Distance to the site's neighbours and change in volume per atom computed for point defects in crystals that contain oxygen

Calculated distance to the site's neighbours and change in volume per atom of 11 point defects in crystals that contain oxygen (MACE-MPA-0, MACE 0.3.16).

| crystal | crystal structure | defect | mean distance to neighbours (Å) | change in volume (%) |
|---|---|---|---|---|
| Si2GeO6 | C2 | Bi-doped, cell of 36 atoms | 2.14 | 4.686 |
| SnSiO4 | C222_1 | Nb-doped, cell of 24 atoms | 1.87 | 9.045 |
| RuO2 | P4_2/mnm | Cl-doped, cell of 24 atoms | 2.26 | 2.922 |
| TiO2 | Pnnm | 12.5% H, −1.5% biaxial strain in the (100) plane | 2.09 | 1.391 |
| ZnSnO3 | R-3 | B-doped, cell of 40 atoms | 2.21 | 0.448 |
| K2BiSbO6 | R3 | Sn-doped, cell of 40 atoms | 2.12 | 0.298 |
| ZrHf3O8 | Pmm2 | Y-doped, cell of 24 atoms | 2.27 | 4.071 |
| Al3GaO6 | Cm | Zn-doped, cell of 30 atoms | 2.12 | 2.349 |
| AlBiO3 | R3c | Pb-doped, cell of 40 atoms | 2.56 | 0.018 |
| BaBiO3 | C2/m | 8.33% N | 2.19 | -0.684 |
| BPO4 | I-4 | Si-doped, cell of 30 atoms | 1.63 | 1.641 |

The distance to the site's neighbours does not follow the change in volume per atom in any clear way here. The 3 crystals that contain bismuth have a mean change in volume per atom of -0.123 %, the others one of 3.319 %.